Band gap, density of states near the Fermi level and mean nearest-neighbour distance calculated for crystals that contain cadmium

A table of 9 crystals that contain cadmium is given below, with the band gap, density of states near the Fermi level and mean nearest-neighbour distance of each. These quantities were computed with r2SCAN+D3(BJ), and the unnamed code was used for the calculations.

| crystal | structure | band gap (eV) | DOS within 0.2 eV of the Fermi level (states/eV per atom) | mean nearest-neighbour distance (Å) |
|---|---|---|---|---|
| In2CdGeO6 | P-6m2 | 0.00 | 0.1 | 1.9818 |
| In2CdSnO6 | P-6m2 | 0.00 | 0.1 | 2.0651 |
| HfIn2CdO6 | P-6m2 | 0.00 | 0.1 | 2.0681 |
| LiCdAuSn | F-43m | 0.00 | 0.2 | 2.8981 |
| Ga2CdAs2 | Cmmm | 0.00 | 0.4 | 2.6261 |
| CdSiN2 | P-6m2 | 0.00 | 0.4 | 2.1094 |
| Ga2CdSb2 | Cmmm | 0.00 | 0.4 | 2.8367 |
| Ga2CdPb2 | Cmmm | 0.00 | 0.5 | 2.8759 |
| Ga2CdBi2 | Cmmm | 0.00 | 0.5 | 2.8540 |

The smallest mean nearest-neighbour distance in this set, 1.9818 Å, belongs to In2CdGeO6, and the largest mean nearest-neighbour distance, 2.8981 Å, belongs to LiCdAuSn. In general, the density of states near the Fermi level tends to be higher where the mean nearest-neighbour distance is larger. This is a tendency, not a strict rule.

The trend does not hold everywhere. Compared with Ga2CdAs2, LiCdAuSn has a larger mean nearest-neighbour distance (2.8981 Å against 2.6261 Å), but its density of states near the Fermi level is lower (0.2 states/eV per atom against 0.4 states/eV per atom). LiCdAuSn and Ga2CdPb2 have nearly the same mean nearest-neighbour distance, 2.8981 Å and 2.8759 Å, but clearly different values of density of states near the Fermi level: 0.2 states/eV per atom for LiCdAuSn and 0.5 states/eV per atom for Ga2CdPb2. The series Ga2CdAs2 2.6261 Å, Ga2CdSb2 2.8367 Å, Ga2CdBi2 2.8540 Å shows what happens when one element is moved down its group of the periodic table: the mean nearest-neighbour distance increases at every step.

Calculations of this kind do not show whether all of these crystals can be made. Some of them exist only on paper.